**Crystals that contain barium and their bulk modulus and formation energy**

We consider here 15 crystals that contain barium, whose bulk modulus and formation energy were computed with LDA in Quantum ESPRESSO and are listed in the table that follows.

```
crystal           structure  bulk modulus (GPa)  formation energy (eV/atom)
Ba3ZnCd2              P-3m1               28.33                     -0.2503
Ba3Zn2Cd              P-3m1               28.52                     -0.1874
BaLiH3     cubic perovskite               45.46                     -0.6796
Ba3PbSe4              Pm-3m               46.57                     -1.6630
BaHF           half-Heusler               51.46                     -2.3507
BaPb3Se4              Pm-3m               53.64                     -0.8814
Ba2ClF3               Pn-3m               54.32                     -3.5723
BaTiS3                  R3m               79.76                     -1.8333
Ba3CdF8               Pm-3m               81.79                     -3.5969
Ba3CdO4               Pm-3m               91.53                     -2.2959
BaCd3F8               Pm-3m              107.88                     -2.7077
BaZrO3     cubic perovskite              175.42                     -3.6786
Ba2TaAlO6             Fm-3m              191.11                     -3.4191
BaSrTi2O6             Fm-3m              197.73                     -3.5412
BaNbO3     cubic perovskite              201.42                     -3.2693
```

The formation energy ranges from -3.6786 eV/atom for BaZrO3 to -0.1874 eV/atom for Ba3Zn2Cd. Taken as a whole, the table shows the formation energy decreasing as the bulk modulus increases, albeit not in every case. The tendency does not hold for BaCd3F8 and Ba2ClF3. Although the bulk modulus of BaCd3F8 is higher (107.88 GPa as against 54.32 GPa), its formation energy of -2.7077 eV/atom is higher than the -3.5723 eV/atom of Ba2ClF3. Another case of this kind concerns BaNbO3 and Ba3CdF8. Although the bulk modulus of BaNbO3 is higher (201.42 GPa, as opposed to 81.79 GPa for Ba3CdF8), its formation energy is higher, namely -3.2693 eV/atom against -3.5969 eV/atom.